### Calculated mean nearest-neighbour distances of crystals that contain gallium

The table collects SevenNet-l3i5 results from SevenNet 0.13.0 for the mean nearest-neighbour distances of 13 crystals that contain gallium. Unlike the other columns, the mean atomic mass comes directly from the formula rather than from the calculations. Some of these crystals exist only on paper, and calculations of this kind do not tell whether the others can be made.

```
crystal       structure  mean atomic mass (u)  mean nearest-neighbour distance (Å)
Sc3GaN4            Cmmm                    33                               2.2260
Al2Ga2PN3            Pm                    33                               1.9739
Al2Ga4P3N3         P3m1                    39                               2.1015
AlGa2InS6            Cm                    47                               2.3224
Ga3InN4            C2/m                    48                               2.0791
Ga2InSbN4         P-42m                    54                               2.0530
Mn3Ga            I4/mmm                    59                               2.5777
AlGaIn2AsP3         R3m                    62                               2.4606
GaFe2Ru         Heusler                    71                               2.5725
Al3Ga3Ni2Pt2         Pm                    80                               2.4982
Ga2SbAs           P-6m2                    84                               2.7275
AlGa3Sb4          I-42m                    90                               2.6794
Ga2Te5             I4/m                   111                               2.7357
```

Ga2Te5 has the largest mean nearest-neighbour distance in the table (2.7357 Å), and Al2Ga2PN3 has the smallest mean nearest-neighbour distance (1.9739 Å). Crystals with a higher mean atomic mass tend to have a larger mean nearest-neighbour distance as well, although the trend is not strict. Ga2InSbN4 departs from this trend: its mean atomic mass is higher than that of Sc3GaN4 (54 u against 33 u), yet its mean nearest-neighbour distance is smaller (2.0530 Å against 2.2260 Å).